The table lists the effective electron mass and effective hole mass of 10 crystals that contain aluminium, calculated with PBE+D3(BJ) in CP2K 2026.2. The crystal structures come from a prior relaxation with PBE. The mean atomic mass column derives from the formula of each crystal, not from the calculations.

| crystal | electron mass (mₑ) | mean atomic mass (u) | hole mass (mₑ) |
|---|---|---|---|
| AlInO3 (R3c) | 0.27 | 38.0 | 2.6 |
| Al3InO6 (R3) | 0.35 | 29.2 | 2.4 |
| Li2Al2Si3GeO12 (P1) | 0.52 | 20.8 | 2.2 |
| Lu4AlGa3O12 (R3) | 0.34 | 56.4 | 2.0 |
| Al2GaInO6 (R3) | 0.28 | 33.5 | 2.0 |
| AlCuS2 (I-42d) | 0.20 | 38.7 | 0.7 |
| GaAlN2 (P3m1) | 0.25 | 31.2 | 0.7 |
| AlGaSbP (Cm) | 0.11 | 62.4 | 0.5 |
| Al4SbAs3 (P-43m) | 0.13 | 56.8 | 0.2 |
| Al3In2As5 (C2) | 0.06 | 68.5 | 0.2 |

Where the effective electron mass is larger, the mean atomic mass is mostly lower. Counter to this tendency, the mean atomic mass of Lu4AlGa3O12 (56.4 u) is higher than that of GaAlN2 (31.2 u), even though the effective electron mass of Lu4AlGa3O12 is larger (0.34 mₑ vs 0.25 mₑ). The 5 crystals that contain oxygen have a mean effective electron mass of 0.35 mₑ, the others a mean of 0.15 mₑ. Al3In2As5 marks the lower end of the effective electron mass values with 0.06 mₑ, and Li2Al2Si3GeO12 the upper end with 0.52 mₑ.